# Overview of the ionisation energy, band gap and surface energy of films that contain arsenic

I computed the ionisation energy, band gap and surface energy of 11 films that contain arsenic at the PBEsol level with VASP, and the table below summarizes the values.

```
crystal              crystal structure    film  ionisation energy (eV)  band gap (eV)  surface energy (J/m²)
AlGa3As2P2(010)                     Cm   5.9 Å                    5.29           0.24                   0.85
Ga3AsP2(11-20)                    P3m1   5.8 Å                    5.26           0.25                   0.84
Ga3As2P(100)                      Imm2   5.9 Å                    5.11           0.18                   0.79
GaIn4As5(100)                      I-4  14.2 Å                    4.69           0.70                   0.78
GaAlAs2(11-20)                     R3m  16.0 Å                    5.13           0.85                   0.77
Al6Sb3AsP2(010)                     Cm  18.6 Å                    4.75           0.34                   0.62
GaIn2As3(010)                       Cc  12.6 Å                    4.90           0.67                   0.59
Na2Mg2SbAs(110)                   Pmma   4.5 Å                    3.71           1.00                   0.51
Ga4Sb2AsP(010)                      Cm   4.1 Å                    5.07           1.26                   0.50
In5As3N2(11-20)                    R3m   5.9 Å                    4.88           0.33                   0.48
Ga2In3Sb2As3(11-20)                R3m   4.3 Å                    5.02           1.28                   0.41
```

The surface energy ranges from 0.41 J/m² for Ga2In3Sb2As3(11-20) to 0.85 J/m² for AlGa3As2P2(010). There is a general tendency for the band gap to be smaller when the surface energy is higher. This does not hold for GaAlAs2(11-20) and In5As3N2(11-20). Although the surface energy of GaAlAs2(11-20) is higher (0.77 J/m² compared with 0.48 J/m²), its band gap of 0.85 eV is larger than the 0.33 eV of In5As3N2(11-20). Of the crystals in the table, 4 contain antimony. Their mean surface energy is 0.51 J/m², while that of the others is 0.73 J/m². For Ga3As2P(100) and GaIn4As5(100) I obtain nearly equal surface energies (0.79 J/m² and 0.78 J/m²) but distinctly different band gaps, namely 0.18 eV and 0.70 eV.